# A table of density and volume per atom for crystals of space group C2/m

The table lists the density and volume per atom of 7 crystals of space group C2/m, calculated with PET-OMat-S+D3(BJ) in UPET. Unlike the other columns, the mean atomic mass comes from the formula, not from the calculations.

```json
[
  {"crystal": "Bi4BrNO4", "mean atomic mass (u)": 99.38, "density (g/cm³)": 9.131, "volume per atom (Å³)": 18.1},
  {"crystal": "W2Se3S", "mean atomic mass (u)": 106.11, "density (g/cm³)": 9.089, "volume per atom (Å³)": 19.4},
  {"crystal": "Bi2TeSeS", "mean atomic mass (u)": 131.32, "density (g/cm³)": 7.484, "volume per atom (Å³)": 29.1},
  {"crystal": "Bi2Sb4Te7Se2", "mean atomic mass (u)": 130.41, "density (g/cm³)": 6.915, "volume per atom (Å³)": 31.3},
  {"crystal": "Sb4Te4SeS", "mean atomic mass (u)": 110.85, "density (g/cm³)": 6.242, "volume per atom (Å³)": 29.5},
  {"crystal": "Sc3In2N5", "mean atomic mass (u)": 43.45, "density (g/cm³)": 6.104, "volume per atom (Å³)": 11.8},
  {"crystal": "SnSeS", "mean atomic mass (u)": 76.58, "density (g/cm³)": 5.222, "volume per atom (Å³)": 24.4}
]
```

Crystals with a larger volume per atom tend to have a higher mean atomic mass as well. One departure from this trend concerns Bi2Sb4Te7Se2 and Bi2TeSeS. Although the volume per atom of Bi2Sb4Te7Se2 is larger (31.3 Å³ versus 29.1 Å³), its mean atomic mass is lower (130.41 u versus 131.32 u). Crystals that contain tellurium, 3 in number, average 30.0 Å³ in volume per atom, while the remainder average 18.4 Å³.